The density, lattice parameter a and formation energy below are computed values. We got them with SevenNet-l3i5+D3(BJ) in SevenNet 0.13.0, for 7 crystals of space group I4/mcm that contain oxygen. Don't count the mean atomic mass as a result. It comes from the formula alone.

| crystal | mean atomic mass (u) | density (g/cm³) | a (Å) | formation energy (eV/atom) |
|---|---|---|---|---|
| LaAlO3 | 43 | 6.519 | 5.3479 | -3.4334 |
| CaTiO3 | 27 | 4.014 | 5.3712 | -3.2197 |
| CaSnO3 | 41 | 5.385 | 5.5851 | -2.3045 |
| SrHfO3 | 63 | 7.628 | 5.7407 | -3.4876 |
| SrZrO3 | 45 | 5.333 | 5.7951 | -3.3197 |
| BaZrO3 | 55 | 6.070 | 5.9744 | -3.3205 |
| BaPbO3 | 79 | 8.082 | 6.0575 | -1.8045 |

- Now compare the mean atomic mass with the lattice parameter a. A higher mean atomic mass mostly comes with a larger lattice parameter a.
- The trend isn't perfect. Compare LaAlO3 with CaTiO3. Mean atomic mass: 43 u and 27 u. Lattice parameter a: 5.3479 Å and 5.3712 Å. So LaAlO3 has the higher mean atomic mass, but its lattice parameter a is smaller.
- The lattice parameter a runs from 5.3479 Å for LaAlO3 up to 6.0575 Å for BaPbO3.